### Results for point defects in crystals that contain silicon: maximum shift of a host atom, defect formation energy and outward shift of the neighbours

Below are maximum shift of a host atom, defect formation energy and outward shift of the neighbours of 10 point defects in crystals that contain silicon. All values come from MACE-MPA-0 calculations run in MACE.

| crystal | crystal structure | defect | max. shift of a host atom (Å) | defect formation energy (eV) | mean outward shift of neighbours (Å) |
|---|---|---|---|---|---|
| SiGe7 | R3m | Ge vacancy (site 2 of 7), cell of 31 atoms | 0.447 | 1.9 | −0.298 |
| Si3Ge2C5 | R3m | C vacancy (site 2 of 5), cell of 39 atoms | 0.114 | 2.1 | −0.042 |
| SiGe2Pb3C6 | P31m | C vacancy (next to 1 Ge and 3 Pb), cell of 35 atoms | 0.194 | −1.8 | −0.114 |
| Mg2SiGeO6 | R3 | O vacancy (site 2 of 2), cell of 39 atoms | 0.413 | 5.4 | 0.023 |
| MgZnSiO4 | Imma | Zn vacancy, cell of 27 atoms | 0.148 | 4.2 | 0.072 |
| LuSi2 | P6/mmm | Lu vacancy, cell of 35 atoms | 0.049 | 1.4 | −0.036 |
| SiGe2SnO8 | P2 | Si-on-Ge antisite (site 1 of 2), cell of 24 atoms | 0.095 | −2.7 | −0.081 |
| Cr3Si | Pm-3n | Si-on-Cr antisite, cell of 32 atoms | 0.032 | 0.2 | 0.022 |
| Si3C | R-3m | Si vacancy (next to 4 Si), cell of 31 atoms | 0.395 | −0.8 | −0.365 |
| NbSi2 | P6_422 | Nb-on-Si antisite, cell of 27 atoms | 0.089 | 3.4 | 0.009 |

The defect formation energy ranges from −2.7 eV for the Si-on-Ge antisite in SiGe2SnO8 to 5.4 eV for the O vacancy in Mg2SiGeO6. Crystals with a larger outward shift of the neighbours mostly have a higher defect formation energy. Not every pair follows this. For the Si-on-Cr antisite in Cr3Si the outward shift of the neighbours is 0.022 Å, for the C vacancy in Si3Ge2C5 it is −0.042 Å, yet the defect formation energy of the Si-on-Cr antisite in Cr3Si, at 0.2 eV, is lower than the 2.1 eV of the C vacancy in Si3Ge2C5.